In this experiment 13 point defects in crystals that contain antimony were calculated with PBE in Quantum ESPRESSO, and their maximum gap near the Fermi level and defect formation energy are set out below.

```
crystal	crystal structure	defect	max. gap near the Fermi level (eV)	defect formation energy (eV)
B2SbAs	P-4m2	O interstitial, cell of 33 atoms	0.7	-0.86
BiSbTe3	–	Sb-on-Bi antisite, sheet, cell of 20 atoms	0.7	0.28
GeSb2Te4	–	Te-on-Sb antisite (site 2 of 2), sheet, cell of 28 atoms	0.2	0.89
PbSb2O6	P-31m	H interstitial, cell of 28 atoms	1.8	0.93
BiSbTe2Se	–	Te vacancy (next to 2 Bi and 1 Sb), sheet, cell of 19 atoms	0.5	1.30
AlGaSbAs	Pmm2	As-on-Ga antisite, cell of 32 atoms	0.2	1.35
SrSb2O6	P-31m	O interstitial, cell of 28 atoms	1.7	1.63
InSb	zinc blende	Sb vacancy, cell of 31 atoms	0.2	2.18
BiSbO4	C2/c	Bi-on-Sb antisite, cell of 36 atoms	1.7	2.25
Al4SbAsP2	Cm	Al interstitial, cell of 33 atoms	0.6	2.76
Al3GaSb4	Cm	Sb vacancy (site 3 of 4), cell of 31 atoms	0.2	3.32
Al6Sb2As3P	Cm	Al vacancy (site 2 of 6), cell of 35 atoms	0.8	3.50
Al2SbAs	Cm	As vacancy (site 2 of 2), cell of 31 atoms	0.3	3.79
```

The defect formation energy ranges from -0.86 eV for the O interstitial in B2SbAs to 3.79 eV for the As vacancy in Al2SbAs. Between defect formation energy and maximum gap near the Fermi level the table reveals no consistent trend. Dividing the table by whether the crystals contain aluminium gives a mean defect formation energy of 2.94 eV for the 5 that do and 1.07 eV for those that do not. Defect energies are for neutral defects, with atoms exchanged with the pure elements.